## A look at the formation energy, mean nearest-neighbour distance and band gap of crystals that contain oxygen

For this comparison I took 9 crystals that contain oxygen and calculated their formation energy, mean nearest-neighbour distance and band gap with HSE06+D3(BJ), using the unnamed plane-wave code. No calculation lies behind the mean atomic mass. The formula fixes it.

```json
[
  {"crystal": "NbSO (Pm)", "formation energy (eV/atom)": -1.7078, "mean nearest-neighbour distance (Å)": 2.16, "band gap (eV)": 0.0, "mean atomic mass (u)": 47.0},
  {"crystal": "Te2H3C4NO (P-1)", "formation energy (eV/atom)": 0.0581, "mean nearest-neighbour distance (Å)": 1.36, "band gap (eV)": 0.0, "mean atomic mass (u)": 30.6},
  {"crystal": "SeO2 (Aea2)", "formation energy (eV/atom)": -0.4638, "mean nearest-neighbour distance (Å)": 1.61, "band gap (eV)": 2.7, "mean atomic mass (u)": 37.0},
  {"crystal": "SO2 (Aea2)", "formation energy (eV/atom)": -1.0576, "mean nearest-neighbour distance (Å)": 1.43, "band gap (eV)": 4.3, "mean atomic mass (u)": 21.4},
  {"crystal": "AgCNO (P2_1/m)", "formation energy (eV/atom)": -0.2132, "mean nearest-neighbour distance (Å)": 1.42, "band gap (eV)": 4.5, "mean atomic mass (u)": 37.5},
  {"crystal": "SeCO (R3m)", "formation energy (eV/atom)": -0.2808, "mean nearest-neighbour distance (Å)": 1.33, "band gap (eV)": 5.1, "mean atomic mass (u)": 35.7},
  {"crystal": "AlGaO3 (Cmc2_1)", "formation energy (eV/atom)": -2.4980, "mean nearest-neighbour distance (Å)": 1.82, "band gap (eV)": 5.1, "mean atomic mass (u)": 28.9},
  {"crystal": "SiGeO4 (I4_1/a)", "formation energy (eV/atom)": -2.1447, "mean nearest-neighbour distance (Å)": 1.66, "band gap (eV)": 5.5, "mean atomic mass (u)": 27.5},
  {"crystal": "CSO (R3m)", "formation energy (eV/atom)": -0.5359, "mean nearest-neighbour distance (Å)": 1.29, "band gap (eV)": 6.1, "mean atomic mass (u)": 20.0}
]
```

As a rule of thumb, the mean nearest-neighbour distance and the formation energy pull in opposite directions here: where the mean nearest-neighbour distance is larger, the formation energy tends to be lower. AgCNO and CSO break the pattern. With 1.42 Å, AgCNO has the larger mean nearest-neighbour distance (against 1.29 Å for CSO), while its formation energy of -0.2132 eV/atom is higher than the -0.5359 eV/atom of CSO.